Indium vacancies: maximum shift of a host atom and outward shift of the neighbours

The table lists the maximum shift of a host atom and outward shift of the neighbours of 10 indium vacancies. The values were calculated with SevenNet-l3i5 in SevenNet 0.13.0.

```
crystal	crystal structure	defect	max. shift of a host atom (Å)	mean outward shift of neighbours (Å)
In3Sb2As	I-4m2	In vacancy (next to 4 Sb), cell of 29 atoms	0.38	-0.369
In6SbP5	Cm	In vacancy (site 2 of 6), cell of 35 atoms	0.44	-0.294
In8As7P	I-42m	In vacancy (next to 3 As and 1 P), cell of 31 atoms	0.35	-0.290
LiInSe2	I-42d	In vacancy, cell of 31 atoms	4.18	-0.285
Ga5In2P7	Imm2	In vacancy, cell of 27 atoms	0.31	-0.250
GaIn3As2P2	P3m1	In vacancy (next to 4 P), cell of 31 atoms	0.23	-0.224
Sc3Al3GaIn4BN12	P3	In vacancy (site 3 of 4), cell of 23 atoms	0.08	0.008
GaInN2	R3m	In vacancy, cell of 27 atoms	0.20	0.051
AlInCu2O4	P-3m1	In vacancy, cell of 31 atoms	0.20	0.064
Sc4AlIn2N7	R3m	In vacancy (site 2 of 2), cell of 41 atoms	0.19	0.144
```

- The outward shift of the neighbours ranges from -0.369 Å for the In vacancy in In3Sb2As to 0.144 Å for the In vacancy in Sc4AlIn2N7.
- Crystals with a larger outward shift of the neighbours mostly have a smaller maximum shift of a host atom.
- The In vacancy in LiInSe2 goes against this tendency when set beside the In vacancy in In3Sb2As. Its outward shift of the neighbours is larger (-0.285 Å against -0.369 Å). Its maximum shift of a host atom is larger (4.18 Å against 0.38 Å).